Change in volume per atom and density of states near the Fermi level for a set of point defects in crystals that contain aluminium

The table below lists the change in volume per atom and density of states near the Fermi level of 10 point defects in crystals that contain aluminium, calculated with HSE12s in the unnamed plane-wave code.

| crystal | crystal structure | defect | change in volume (%) | DOS within 0.4 eV of the Fermi level (states/eV per atom) |
|---|---|---|---|---|
| AlRu | CsCl type | Mo-doped, cell of 32 atoms | 1.511 | 0.38 |
| TiAlCu2 | Heusler | Hf-doped, cell of 32 atoms | 1.328 | 0.33 |
| Al2Pt | antifluorite | Zn-doped, cell of 24 atoms | 0.509 | 0.33 |
| Nb2AlC | P6_3/mmc | 12.5% Cd | 1.178 | 0.32 |
| TaAlCo2 | Heusler | Ir-doped, cell of 32 atoms | 0.549 | 0.28 |
| AlPd | CsCl type | Pt-doped, cell of 32 atoms | 0.041 | 0.28 |
| Sr3NbAl2O9 | P-3m1 | 11.1% La | −0.030 | 0.27 |
| Al3Cu2 | P-3m1 | Ge-doped, cell of 30 atoms | 1.077 | 0.24 |
| Ti4AlRu5 | P4/mmm | 12.5% Hf | 1.941 | 0.20 |
| AlCuPt2 | P4/mmm | Au-doped, cell of 32 atoms | 1.466 | 0.18 |

The density of states near the Fermi level ranges from 0.18 states/eV per atom for Au-doped AlCuPt2 to 0.38 states/eV per atom for Mo-doped AlRu. In this table, the change in volume per atom and the density of states near the Fermi level are not related in any clear way.